## Ionisation energy, electron affinity and minimum direct gap for a set of films with (11-20) faces that contain germanium

This table covers 19 films with (11-20) faces that contain germanium. For each, it gives the ionisation energy, electron affinity and minimum direct gap, calculated with r2SCAN in GPAW.

| crystal | crystal structure | film | ionisation energy (eV) | electron affinity (eV) | minimum direct gap (eV) |
|---|---|---|---|---|---|
| CaGaGeH(11-20) | P3m1 | 4.2 Å | 4.13 | 3.4 | 1.293 |
| Si3GeSn2(11-20) | P3m1 | 8.2 Å, H-capped | 4.63 | 3.4 | 1.216 |
| Ge3Sn2C(11-20) | P3m1 | 3.9 Å | 4.72 | 4.2 | 0.724 |
| SiGe(11-20) | wurtzite | 9.8 Å, H-capped | 4.74 | 3.1 | 2.091 |
| Ge3Sn(11-20) | P3m1 | 8.3 Å, H-capped | 4.76 | 3.4 | 1.515 |
| Si2Ge(11-20) | P3m1 | 7.8 Å, H-capped | 4.77 | 3.3 | 1.459 |
| SiGe2C(11-20) | P3m1 | 7.1 Å | 4.83 | 4.6 | 0.684 |
| GeTe(11-20) | R3m | 4.2 Å | 4.83 | 4.1 | 0.930 |
| Ge5C(11-20) | P3m1 | 3.8 Å | 4.85 | 4.3 | 0.861 |
| GeSn2Te2Se(11-20) | P3m1 | 4.3 Å | 4.92 | 3.8 | 1.346 |
| GeSnTeSe(11-20) | R3m | 6.3 Å | 4.93 | 4.2 | 1.087 |
| MgGeSb2(11-20) | P3m1 | 8.9 Å | 4.93 | 4.8 | 0.178 |
| GeSnSeS(11-20) | R3m | 8.0 Å | 4.94 | 3.9 | 1.330 |
| Ge2SnTe2Se(11-20) | P3m1 | 4.2 Å | 5.00 | 3.9 | 1.274 |
| GeC5(11-20) | P3m1 | 8.3 Å | 5.03 | 4.4 | 0.963 |
| Si3Ge2C(11-20) | P3m1 | 3.6 Å | 5.15 | 4.4 | 0.893 |
| CuGeAsSe(11-20) | R3m | 7.9 Å | 5.17 | 4.8 | 0.622 |
| AlGeP(11-20) | P3m1 | 9.8 Å | 5.23 | 4.7 | 0.657 |
| ZnGeN2(11-20) | R3m | 8.0 Å | 5.55 | 5.0 | 0.595 |

The electron affinity largely follows the ionisation energy. Crystals with a higher ionisation energy mostly show a larger electron affinity. Compare Ge2SnTe2Se(11-20) with SiGe2C(11-20). The ionisation energy of Ge2SnTe2Se(11-20) is higher, at 5.00 eV against 4.83 eV. But its electron affinity is smaller, at 3.9 eV against 4.6 eV. Ge3Sn2C(11-20) and Si2Ge(11-20) have nearly the same ionisation energy, 4.72 eV and 4.77 eV. Their electron affinities differ clearly: 4.2 eV and 3.3 eV.